The table lists band gap and mean nearest-neighbour distance for 9 crystals that contain indium. We compute all values with revPBE in GPAW.

<table>
<tr><th>crystal</th><th>structure</th><th>band gap (eV)</th><th>mean nearest-neighbour distance (Å)</th></tr>
<tr><td>InAuPtSn</td><td>F-43m</td><td>0.0</td><td>2.9931</td></tr>
<tr><td>InP</td><td>zinc blende</td><td>0.4</td><td>2.5946</td></tr>
<tr><td>AlGaInP3</td><td>Imm2</td><td>1.3</td><td>2.4412</td></tr>
<tr><td>Al2InP3</td><td>P3m1</td><td>1.5</td><td>2.4209</td></tr>
<tr><td>Sc2AlInN4</td><td>Cmmm</td><td>1.0</td><td>2.1934</td></tr>
<tr><td>AlGaInN3</td><td>Imm2</td><td>1.1</td><td>2.1075</td></tr>
<tr><td>Al3InN4</td><td>Cmmm</td><td>2.9</td><td>2.0943</td></tr>
<tr><td>GaInO3</td><td>R3c</td><td>1.4</td><td>2.0312</td></tr>
<tr><td>ScAl2InO6</td><td>R3</td><td>3.4</td><td>1.9539</td></tr>
</table>

Among these crystals, InAuPtSn shows the largest mean nearest-neighbour distance (2.9931 Å), while ScAl2InO6 shows the smallest (1.9539 Å). We see a general tendency for a larger mean nearest-neighbour distance to go with a smaller band gap. AlGaInP3 and Sc2AlInN4 do not fit the tendency. With the larger mean nearest-neighbour distance (2.4412 Å against 2.1934 Å), AlGaInP3 still has the larger band gap (1.3 eV against 1.0 eV). A close match in mean nearest-neighbour distance (2.1075 Å for AlGaInN3, 2.0943 Å for Al3InN4) goes with a clear difference in band gap (1.1 eV against 2.9 eV).